## Worked example with crystals that contain yttrium and their band gap, density and volume per atom

For this exercise we took 6 crystals that contain yttrium and calculated their band gap, density and volume per atom with LDA+U, using the unnamed code. The results are in the table. The mean atomic mass in the table was not a result of the calculations. It followed directly from the chemical formula.

```
crystal            mean atomic mass (u)  band gap (eV)  density (g/cm³)  volume per atom (Å³)
YGa3 (Cu3Au type)                 74.52           0.00            6.869                  18.0
LiYO2 (P6_3/mmc)                  31.96           3.43            3.690                  14.4
YNbC2 (R-3m)                      51.46           0.00            6.752                  12.7
YCuO2 (P6_3/mmc)                  46.11           3.48            5.195                  14.7
YAgO2 (P6_3/mmc)                  57.19           2.74            6.066                  15.7
YAuO2 (P6_3/mmc)                  79.47           2.50            8.404                  15.7
```

Next we compared the mean atomic mass with the volume per atom. Crystals with a higher mean atomic mass mostly had a larger volume per atom as well, though not in every case. Not all crystals followed this. Compared with LiYO2, YNbC2 had a higher mean atomic mass, 51.46 u against 31.96 u, and still a smaller volume per atom, 12.7 Å³ against 14.4 Å³.